I ran PET-OMat-S+D3(BJ) calculations in UPET for 9 crystals that contain oxygen and collected their volume per atom and basal-plane lattice thermal conductivity at 300 K in the table below.

| crystal | structure | volume per atom (Å³) | basal-plane lattice thermal conductivity at 300 K (W/(m K)) |
|---|---|---|---|
| Al2O3 | R-3c | 8.59 | 32.5 |
| HfO2 | I4_1/amd | 13.98 | 19.8 |
| Zn3CdO4 | P-4m2 | 13.13 | 18.2 |
| HfSiO4 | I4_1/amd | 10.81 | 17.3 |
| CaSb2O6 | P-31m | 13.49 | 14.4 |
| ZrO2 | I4_1/amd | 14.39 | 14.1 |
| TiO2 | I4_1/amd | 11.49 | 10.7 |
| LuBi2ClO4 | P4/mmm | 16.17 | 8.9 |
| LaYO3 | P-6m2 | 20.54 | 8.2 |

On the whole, the basal-plane lattice thermal conductivity at 300 K is lower where the volume per atom is larger. I note HfO2 against TiO2 as an exception: the volume per atom is 13.98 Å³ vs. 11.49 Å³, so the volume per atom of HfO2 is larger, while its basal-plane lattice thermal conductivity at 300 K, 19.8 W/(m K), is higher than the 10.7 W/(m K) I get for TiO2. Replacing one element by the next in its group gives TiO2 10.7 W/(m K), ZrO2 14.1 W/(m K), HfO2 19.8 W/(m K), so the basal-plane lattice thermal conductivity at 300 K rises at each step. The basal-plane lattice thermal conductivity at 300 K ranges from 8.2 W/(m K) for LaYO3 to 32.5 W/(m K) for Al2O3.